For 10 crystals that contain phosphorus, the longitudinal speed of sound, mean nearest-neighbour distance and bulk modulus were calculated with PBEsol, using VASP, and are listed in the table.

| crystal | structure | longitudinal speed of sound (km/s) | mean nearest-neighbour distance (Å) | bulk modulus (GPa) |
|---|---|---|---|---|
| Al2SbP | P-4m2 | 5.74 | 2.473 | 67.28 |
| MgPbP2 | I-42d | 4.21 | 2.556 | 53.23 |
| Ga3InP4 | P-4m2 | 5.69 | 2.384 | 79.62 |
| La4PS3 | Pm-3m | 5.16 | 2.923 | 87.98 |
| Al4Sb3P | P-43m | 5.13 | 2.518 | 60.10 |
| NbRuP | half-Heusler | 6.41 | 2.504 | 218.36 |
| Al2GaIn3P6 | P3m1 | 5.64 | 2.425 | 74.99 |
| CaPd2P2 | I4/mmm | 5.55 | 2.469 | 127.85 |
| In5AsP4 | I-4 | 4.63 | 2.554 | 64.35 |
| In6SbAs2P3 | P-4m2 | 4.23 | 2.599 | 57.94 |

The bulk modulus ranges from 53.23 GPa for MgPbP2 to 218.36 GPa for NbRuP. In most cases, a crystal whose bulk modulus is higher also has a higher longitudinal speed of sound. For La4PS3 and Al2SbP, the relation is reversed. The bulk modulus of La4PS3 is higher (87.98 GPa against 67.28 GPa), but its longitudinal speed of sound is lower (5.16 km/s against 5.74 km/s).